Listed below are the volume per atom, shear modulus and density of 14 crystals that contain nickel. All values were obtained from PET-OMat-S calculations in UPET.

```
crystal     structure  volume per atom (Å³)  shear modulus (GPa)  density (g/cm³)
TaNiSi2          Pmm2                  14.1                 49.0             8.70
LuMnIn2Ni4       R-3m                  15.2                 27.9             9.49
FeNiPdPt         Cmmm                  13.6                 63.6            12.67
Ni3Cu5Pt2        C2/m                  12.3                 71.1            11.94
LaNi2Cu3         Cmmm                  15.0                 47.2             8.22
Al3NiCuIr        P4mm                  13.0                 76.4             8.41
NiAg2            Immm                  15.3                 31.9             9.91
FeCoNiPt           Cm                  12.5                 82.5            12.28
Al4CoNi2Cu       Pmmm                  12.2                 67.0             5.91
Ni4Pd3Si           Pm                  12.6                 40.2             9.57
InNiAuSn         P3m1                  20.2                 28.8            10.07
TiTaAl3Ni3        R3m                  13.8                 47.7             7.33
Ni6AuHg         P-6m2                  12.9                 43.6            12.09
In4Ni          I4_1/a                  23.3                 17.7             7.38
```

The shear modulus ranges from 17.7 GPa for In4Ni to 82.5 GPa for FeCoNiPt. For most pairs of crystals in the table, the one with the higher shear modulus has the smaller volume per atom.

Compared with Ni4Pd3Si, TaNiSi2 has a higher shear modulus (49.0 GPa against 40.2 GPa) and nevertheless a larger volume per atom (14.1 Å³ against 12.6 Å³). A mean shear modulus of 24.8 GPa is found for the 3 crystals that contain indium, and one of 56.4 GPa for the rest.